The table below lists the effective hole mass and mean nearest-neighbour distance of 11 crystals of four elements. All values were calculated with PBEsol+U in SIESTA.

| crystal | hole mass (mₑ) | mean nearest-neighbour distance (Å) |
|---|---|---|
| BaSrCu4O4 (I-4m2) | 3.5 | 1.9805 |
| GaIn2Cu3O6 (P-3m1) | 2.6 | 1.9188 |
| NiSnBi2O6 (R3) | 2.3 | 2.1209 |
| MgTaVO6 (Cm) | 2.2 | 1.8260 |
| ZnCdCu2F8 (I422) | 1.6 | 1.9786 |
| ScFeBi2O6 (R3) | 1.4 | 2.0864 |
| HfNiBi2O6 (R3) | 1.2 | 2.1142 |
| CsKMnF4 (I4mm) | 1.1 | 2.3090 |
| KMnTlF4 (I4mm) | 1.1 | 2.2505 |
| KNaMnF4 (I4mm) | 1.1 | 2.1636 |
| RbKMnF4 (I4mm) | 1.1 | 2.2664 |

The effective hole mass and the mean nearest-neighbour distance tend to move in opposite directions here: a larger effective hole mass usually comes with a smaller mean nearest-neighbour distance. The trend does not hold for BaSrCu4O4 and MgTaVO6. The effective hole mass is 3.5 mₑ for BaSrCu4O4 and 2.2 mₑ for MgTaVO6, while the mean nearest-neighbour distance is 1.9805 Å and 1.8260 Å respectively, so the mean nearest-neighbour distance of BaSrCu4O4 is larger. Averaged over the 3 crystals that contain copper, the effective hole mass is 2.6 mₑ. For the remaining crystals the mean is 1.4 mₑ.

A word of caution: calculations like these cannot show whether all of these crystals can be made, and a few of them exist only on paper.